**Calculated mean nearest-neighbour distance, minimum direct gap and density of crystals that contain selenium**

This table collects calculated mean nearest-neighbour distance, minimum direct gap and density for 6 crystals that contain selenium. The calculations were carried out in VASP 6.6.1 with AM05. The mean atomic mass is fixed by the formula, so it is not one of the calculated results.

| crystal | structure | mean nearest-neighbour distance (Å) | minimum direct gap (eV) | mean atomic mass (u) | density (g/cm³) |
|---|---|---|---|---|---|
| MgHgSe2 | P3m1 | 2.61 | 0.302 | 96 | 5.70 |
| CdPb2SeS2 | P3m1 | 2.86 | 0.600 | 112 | 7.54 |
| K2VAgSe4 | Fddd | 2.60 | 1.101 | 69 | 3.94 |
| Y2MgSe4 | spinel | 2.67 | 1.273 | 74 | 4.44 |
| SnSe2 | I-42d | 2.55 | 1.382 | 92 | 4.59 |
| SnSe2O6 | Pa-3 | 1.76 | 2.829 | 41 | 4.31 |

There is a general tendency for the minimum direct gap to be smaller where the mean nearest-neighbour distance is larger. CdPb2SeS2 goes against this. Its mean nearest-neighbour distance is larger than that of MgHgSe2 (2.86 Å against 2.61 Å), yet its minimum direct gap is larger (0.600 eV against 0.302 eV).